This table contains 16 lead-doped crystals. Their density of states near the Fermi level and substitution energy were computed with PBEsol in the unnamed code.

```
crystal,crystal structure,defect,DOS within 0.4 eV of the Fermi level (states/eV per atom),substitution energy (eV)
HfTi4N4,I4/m,"Pb-doped, cell of 36 atoms",0.5,7.74
Zr5HfN6,P-1,"Pb-doped, cell of 24 atoms",0.3,6.94
W2MoSi5Ge,Cm,"Pb-doped, cell of 36 atoms",0.2,3.06
TaAl3,I4/mmm,"Pb-doped, cell of 36 atoms",0.2,2.55
Ni4Si3Ge,R3,"Pb-doped, cell of 32 atoms",0.4,2.22
Al3Ni2,P-3m1,"Pb-doped, cell of 30 atoms",0.3,1.67
Ba3LaAs2,Immm,"Pb-doped, cell of 30 atoms",0.8,1.35
ThSb2,Cmme,"Pb-doped, +1.5% biaxial strain in the (110) plane, cell of 24 atoms",0.5,1.34
Mn3Sn,P6_3/mmc,"Pb-doped, cell of 24 atoms",1.1,1.28
In4BSb3As2,R3m,"Pb-doped, cell of 30 atoms",0.2,0.87
CoSn2,I4/mcm,"Pb-doped, cell of 24 atoms",0.6,0.71
In2Pt,antifluorite,"Pb-doped, cell of 24 atoms",0.4,0.61
BaZnPdSb2,P4/nmm,"Pb-doped, cell of 30 atoms",0.3,0.54
CuAu2Sn3,P-3m1,"Pb-doped, cell of 36 atoms",0.3,0.40
Ag6Au7,R-3m,"Pb-doped, cell of 52 atoms",0.3,-0.13
La4InTe3,I4/mmm,"Pb-doped, cell of 32 atoms",0.5,-0.58
```

In the present data, the density of states near the Fermi level and the substitution energy are not related in any evident way. The highest substitution energy in the table is found for Pb-doped HfTi4N4 (7.74 eV), the lowest for Pb-doped La4InTe3 (-0.58 eV). Only neutral defects are considered, and the exchange of atoms is taken to be with the pure elements.